**Films with (100) faces that contain oxygen: mean nearest-neighbour distance and surface energy from calculation**

We calculated the mean nearest-neighbour distance and surface energy of 12 films with (100) faces that contain oxygen using MACE-MPA-0 as implemented in MACE. The table below collects the values.

| crystal | crystal structure | film | mean nearest-neighbour distance (Å) | surface energy (J/m²) |
|---|---|---|---|---|
| Ca4P2O(100) | I4/mmm | 11.1 Å | 2.55 | 0.8 |
| SrBiBrO2(100) | Cmcm | 5.9 Å | 2.43 | 0.7 |
| CuBiTeO(100) | P4/nmm | 8.1 Å | 2.36 | 0.3 |
| BaSrCuO3(100) | C2/m | 19.5 Å | 2.19 | 0.4 |
| MgZnO2(100) | Pmmn | 7.6 Å | 2.07 | 1.7 |
| CaMnO3(100) | Pnma | 10.7 Å | 1.98 | 0.9 |
| NbCrO4(100) | I-4m2 | 7.7 Å | 1.94 | 0.7 |
| CoSbO4(100) | I-4m2 | 3.9 Å | 1.93 | 0.6 |
| HfVO4(100) | Cmmm | 13.1 Å | 1.93 | 0.4 |
| HfTiO4(100) | P-42_1m | 9.3 Å | 1.90 | 0.8 |
| VO2(100) | C2/m | 11.5 Å | 1.84 | 0.7 |
| TiVO4(100) | Pmn2_1 | 7.3 Å | 1.81 | 1.2 |

The surface energy ranged from 0.3 J/m² for CuBiTeO(100) to 1.7 J/m² for MgZnO2(100). Across these crystals, the mean nearest-neighbour distance and the surface energy appeared to vary independently.